# Table of Fermi velocity, volume per atom and density of states near the Fermi level: crystals of two elements

Each row below is one of 15 crystals of two elements, with its Fermi velocity, volume per atom and density of states near the Fermi level as calculated by GPAW using PBEsol.

```
crystal    structure  mean Fermi velocity (×10⁵ m/s)  volume per atom (Å³)  DOS within 0.2 eV of the Fermi level (states/eV per atom)
SrSi2      CdI2 type                            6.23                  22.9                                                        0.2
NbC2          P6/mmm                            8.20                   8.7                                                        0.4
NbH           I4/mmm                            4.73                   9.8                                                        0.5
PbS         P4_2/mmc                            3.81                  30.4                                                        0.6
FeCo            Imma                            3.78                  11.0                                                        0.7
Ni2Mo           Immm                            3.83                  11.9                                                        0.7
CaCd            R-3m                            5.19                  29.8                                                        0.8
Ta2Mo      CdI2 type                            4.55                  16.8                                                        0.9
SnSb     zinc blende                            4.66                  38.4                                                        1.1
CrFe3           R-3m                            3.04                  11.0                                                        1.1
YCd        CsCl type                            3.09                  25.0                                                        1.1
CuRu       CsCl type                            3.92                  12.4                                                        1.2
AlRh3          P-6m2                            2.95                  13.7                                                        1.2
CuRu          P4/mmm                            3.73                  12.6                                                        1.4
V3Pt      Cu3Au type                            2.78                  13.6                                                        1.5
```

Among the crystals in the table, SnSb has the largest volume per atom at 38.4 Å³, and NbC2 has the smallest at 8.7 Å³. If you compare density of states near the Fermi level with volume per atom row by row, no consistent trend shows up.